The table gives calculated values for 14 crystals that contain lead. It shows the minimum direct gap and volume per atom. We used r2SCAN in VASP for all of them. We cannot tell from these calculations whether every crystal here can be made. Some are only on paper.

| crystal | minimum direct gap (eV) | volume per atom (Å³) |
|---|---|---|
| SrHf2PbO6 (P-6m2) | 3.164 | 15.36 |
| Ba2WPbO6 (I4/m) | 2.356 | 16.15 |
| Hf2SnPb3O9 (Cm) | 3.516 | 14.09 |
| Mg4PbTe4Se (R3m) | 1.858 | 34.34 |
| Pb4Se3S (Pm-3m) | 0.497 | 28.86 |
| SnPb4Te3S2 (R-3m) | 0.577 | 30.89 |
| Hf2TiPb3O9 (P4/mmm) | 2.080 | 13.43 |
| CaZr2PbO6 (Pmm2) | 3.757 | 14.40 |
| Pb2TeS (Pmm2) | 0.828 | 31.92 |
| Cs4PbTeC (R3m) | 1.211 | 55.92 |
| Ca2TiPbO6 (Amm2) | 2.111 | 13.74 |
| BaSr2Hf4PbO12 (I4/mmm) | 4.319 | 14.02 |
| Ba2PbO4 (Pbam) | 2.013 | 17.91 |
| Zr2SnPb3O9 (Cm) | 3.522 | 14.44 |

Crystals with a larger minimum direct gap mostly have a smaller volume per atom. This is a trend, not a strict rule. Compare Zr2SnPb3O9 with Hf2TiPb3O9. The minimum direct gap is larger for Zr2SnPb3O9 (3.522 eV) than for Hf2TiPb3O9 (2.080 eV). But the volume per atom of Zr2SnPb3O9 (14.44 Å³) is larger than that of Hf2TiPb3O9 (13.43 Å³).

Taking only the 3 crystals that contain sulfur, the mean minimum direct gap is 0.634 eV. Taking all the others, it is 2.719 eV. BaSr2Hf4PbO12 has the largest minimum direct gap in the table, at 4.319 eV. Pb4Se3S has the smallest minimum direct gap, at 0.497 eV.